Collected here are the defect formation energy and density of states near the Fermi level of 8 point defects in crystals that contain germanium, as obtained from PBEsol calculations in SIESTA.

```
crystal  crystal structure                                                                      defect  defect formation energy (eV)  DOS within 0.4 eV of the Fermi level (states/eV per atom)
TiSiGe                F222                        Ti vacancy (next to 4 Ge and 6 Si), cell of 35 atoms                         3.655                                                       0.43
Ge3Pb                P-4m2                        Ge vacancy (next to 2 Ge and 2 Pb), cell of 31 atoms                         0.608                                                       0.31
Ge11Sn5               Pmm2                                  Sn vacancy (site 2 of 3), cell of 31 atoms                         1.829                                                       0.24
Ge7C                  P3m1                                  Ge vacancy (site 7 of 7), cell of 31 atoms                         2.061                                                       0.23
Si3GeC2               P3m1                            Ge-on-C antisite (site 2 of 2), cell of 24 atoms                         1.328                                                       0.20
Ge3C                  P3m1                                                 C vacancy, cell of 35 atoms                        −1.044                                                       0.19
Si2GeC                P3m1  Si-on-C antisite, +2% biaxial strain in the (0001) plane, cell of 36 atoms                        −1.363                                                       0.12
Si8GeC7                 Cm                                            C interstitial, cell of 33 atoms                         4.818                                                       0.06
```

No clear relation between defect formation energy and density of states near the Fermi level appears in this table. Of all the entries, the Ti vacancy in TiSiGe reaches the highest density of states near the Fermi level and the C interstitial in Si8GeC7 the lowest density of states near the Fermi level, at 0.43 states/eV per atom and 0.06 states/eV per atom respectively. Here the defects carry no charge, and their energies are taken with the pure elements as the source and sink of atoms.